Point defects in crystals that contain gallium: maximum gap near the Fermi level and defect formation energy

This table holds 11 point defects in crystals that contain gallium. Each row gives the maximum gap near the Fermi level and defect formation energy, calculated with LDA in Quantum ESPRESSO.

| crystal | crystal structure | defect | max. gap near the Fermi level (eV) | defect formation energy (eV) |
|---|---|---|---|---|
| Zn2Al3GaO8 | Cm | O vacancy (site 4 of 8), cell of 27 atoms | 2.2 | 4.05 |
| Al2Ga3InN6 | Cm | N vacancy (site 5 of 6), cell of 35 atoms | 1.9 | 4.02 |
| Al4GaAs5 | Imm2 | As vacancy (next to 2 Al and 2 Ga), cell of 29 atoms | 0.5 | 3.68 |
| GaP | R-3m | P interstitial, cell of 29 atoms | 0.2 | 3.41 |
| Sc2GaIn2N5 | R3m | N vacancy (site 2 of 5), cell of 29 atoms | 1.3 | 3.30 |
| BeGaAgS3 | P-1 | Ga vacancy, cell of 35 atoms | 1.0 | 3.29 |
| Al3Ga3Sb5P | P3m1 | Al vacancy (site 1 of 3), cell of 35 atoms | 0.4 | 3.14 |
| GaInAsP | R3m | Ga interstitial, +1.5% biaxial strain in the (0001) plane, cell of 29 atoms | 0.3 | 2.08 |
| AlGa2In3N6 | P31m | N vacancy (next to 1 Ga and 3 In), cell of 35 atoms | 1.5 | 1.96 |
| AlGaIn2N4 | Pm | In-on-Ga antisite, cell of 32 atoms | 1.0 | 1.37 |
| Ga3InGeO8 | Cm | O interstitial, cell of 27 atoms | 1.5 | 1.09 |

Compare the defect formation energy with the maximum gap near the Fermi level. No clear trend links them in this set. The P interstitial in GaP shows the smallest maximum gap near the Fermi level, 0.2 eV. The O vacancy in Zn2Al3GaO8 shows the largest, 2.2 eV. All defects here are neutral, and we take their energies for atoms exchanged with the pure elements.